Results for crystals of the CsCl type that contain gold: lattice parameter a and density

The table lists the lattice parameter a and density of 18 crystals of the CsCl type that contain gold, calculated with MACE-MPA-0 in MACE 0.3.16. The mean atomic mass followed directly from the chemical formula.

```
crystal  a (Å)  mean atomic mass (u)  density (g/cm³)
AuPt      3.24                196.03            19.20
AuIr      3.19                194.59            19.83
AuW       3.23                190.41            18.75
HfAu      3.40                187.73            15.80
AuSn      3.56                157.84            11.60
InAu      3.49                155.89            12.22
CdAu      3.39                154.69            13.22
AgAu      3.31                152.42            13.92
AuPd      3.23                151.69            14.93
YAu       3.61                142.94            10.10
RbAu      4.18                141.22             6.43
CuAu      3.12                130.26            14.30
NiAu      3.07                127.83            14.66
MnAu      3.22                125.95            12.57
TiAu      3.27                122.42            11.63
AlAu      3.22                111.98            11.15
MgAu      3.30                110.64            10.21
LiAu      3.13                101.95            11.00
```

As a tendency, crystals with a higher density also showed a higher mean atomic mass. NiAu and AuSn went against this. NiAu had the higher density, 14.66 g/cm³ against 11.60 g/cm³, but its mean atomic mass, 127.83 u, was lower than the 157.84 u of AuSn.

With a volume per atom of 22.6 Å³ against 14.5 Å³, AuSn ended up less dense than NiAu despite its heavier atoms. The tendency also failed for TiAu and YAu. Here TiAu was the crystal with the higher density, 11.63 g/cm³ compared with 10.10 g/cm³, and still its mean atomic mass was lower than that of YAu: 122.42 u against 142.94 u. The atoms of YAu were heavier, yet it was less dense than TiAu. The reason was the volume per atom, 23.5 Å³ for YAu and 17.5 Å³ for TiAu. At the top of the range in density stood AuIr with 19.83 g/cm³, and at the bottom RbAu with 6.43 g/cm³.